For 9 crystals of three elements the calculated mean nearest-neighbour distance and density are given below. The calculations used SCAN and were run in VASP. The mean atomic masses were worked out from the formulas alone.

```
crystal	mean nearest-neighbour distance (Å)	mean atomic mass (u)	density (g/cm³)
TaCo6W (P-6m2)	2.45	89.8	13.24
GaIn3N4 (P3m1)	2.07	58.8	6.73
Mg3ZnN (Pm-3m)	2.29	30.5	3.34
ScRh3B (Pm-3m)	2.21	72.9	8.95
Sr2CaO3 (P-3m1)	2.50	43.9	4.56
Li2SnPb (P4/mmm)	3.00	84.9	6.76
GaIn2P3 (I-4m2)	2.46	65.4	4.59
YInN2 (R-3m)	2.38	57.9	7.09
GeSn2C (Pmm2)	2.25	80.5	6.22
```

The highest density in the table belongs to TaCo6W (13.24 g/cm³), the lowest to Mg3ZnN (3.34 g/cm³). There is a tendency for density and mean atomic mass to go up together, with some exceptions. For YInN2 and GeSn2C the order is different: YInN2 has the higher density (7.09 g/cm³ versus 6.22 g/cm³), while its mean atomic mass (57.9 u) is lower than that of GeSn2C (80.5 u). Although GeSn2C has heavier atoms than YInN2, its density is lower. This comes entirely from the volume per atom, which is 21.509 Å³ for GeSn2C and 13.576 Å³ for YInN2. Density is mean atomic mass divided by that volume, so the extra room more than offsets the extra mass. GaIn3N4 and Li2SnPb have nearly the same density (6.73 g/cm³ and 6.76 g/cm³), but their mean atomic masses differ clearly, 58.8 u against 84.9 u.